Volume per atom and density of states near the Fermi level of crystals that contain niobium

For 14 crystals that contain niobium, the volume per atom and density of states near the Fermi level were calculated with PBE using VASP 6.6.1, and the results are collected in the table below. Unlike the other columns, the mean atomic mass is taken from the formula rather than from the calculations.

```
crystal      structure  mean atomic mass (u)  volume per atom (Å³)  DOS within 0.2 eV of the Fermi level (states/eV per atom)
Nb2W         CdI2 type                123.22                17.283                                                      0.949
Nb3Ag       Cu3Au type                 96.65                18.088                                                      1.349
NbCuRhRu          P4mm                 90.11                14.520                                                      0.447
Hf2Nb2C3        I4/mmm                 82.69                13.487                                                      0.643
Nb3WMo2C3         P3m1                 76.72                13.339                                                      0.379
HfTiNb2Si4        Pmmm                 65.56                16.051                                                      0.538
TaNb3B3C           R3m                 63.01                11.964                                                      0.288
NbSeO             Cmmm                 62.63                16.835                                                      0.547
TiNbSi2Ge2          C2                 57.03                15.358                                                      0.295
Zr2NbN3         I4/mmm                 52.90                11.700                                                      0.405
Nb3B4             Immm                 45.99                10.497                                                      0.303
TiNb2C3          P-3m1                 44.95                10.918                                                      0.344
Ca2LaNbO6       P4/mmm                 40.80                16.023                                                      0.179
TiNbAl6           C2/m                 37.83                15.964                                                      0.334
```

In terms of density of states near the Fermi level, Nb3Ag (1.349 states/eV per atom) and Ca2LaNbO6 (0.179 states/eV per atom) mark the two ends of the range. Taken as a whole, the table suggests that a higher mean atomic mass usually accompanies a higher density of states near the Fermi level. One departure from the trend involves TiNb2C3 and TaNb3B3C. The density of states near the Fermi level is 0.344 states/eV per atom for TiNb2C3 and 0.288 states/eV per atom for TaNb3B3C, whereas the mean atomic mass is 44.95 u and 63.01 u respectively, so the mean atomic mass of TiNb2C3 is lower despite its higher density of states near the Fermi level. NbSeO and Nb3WMo2C3 also run against the tendency, in that the higher density of states near the Fermi level belongs to NbSeO (0.547 states/eV per atom, against 0.379 states/eV per atom for Nb3WMo2C3), while the mean atomic mass of NbSeO, 62.63 u, is lower than the 76.72 u found for Nb3WMo2C3.